Crystals that contain yttrium: minimum direct gap and volume per atom

Calculations with PBE, carried out in VASP, yielded the minimum direct gap and volume per atom of the 14 crystals that contain yttrium shown in the table.

| crystal | minimum direct gap (eV) | volume per atom (Å³) |
|---|---|---|
| YSc2GaN4 (I-4m2) | 0.7 | 12.13 |
| Ba2YInTe5 (Cmc2_1) | 0.7 | 37.33 |
| YScBN3 (C2/m) | 0.7 | 11.05 |
| Li6LaYAs4 (P2/m) | 0.8 | 18.45 |
| YN (P6_3/mmc) | 1.0 | 17.24 |
| YScGaN3 (P3m1) | 1.8 | 11.99 |
| YAgO2 (R-3m) | 2.2 | 14.62 |
| YMg2VO6 (Cc) | 2.3 | 12.71 |
| Na2YAuCl6 (Fm-3m) | 2.3 | 30.09 |
| Y3TaO7 (Cmmm) | 3.4 | 13.70 |
| La2LuYO6 (Cm) | 4.1 | 14.84 |
| Y2O3 (Pbcn) | 4.3 | 14.30 |
| Y5Al3O12 (P-1) | 5.2 | 11.49 |
| K2NaYF6 (Fm-3m) | 6.3 | 17.53 |

The minimum direct gap and the volume per atom vary largely independently of each other in the table. The 4 crystals that contain nitrogen have a mean minimum direct gap of 1.1 eV, against 3.2 eV for the remaining ones.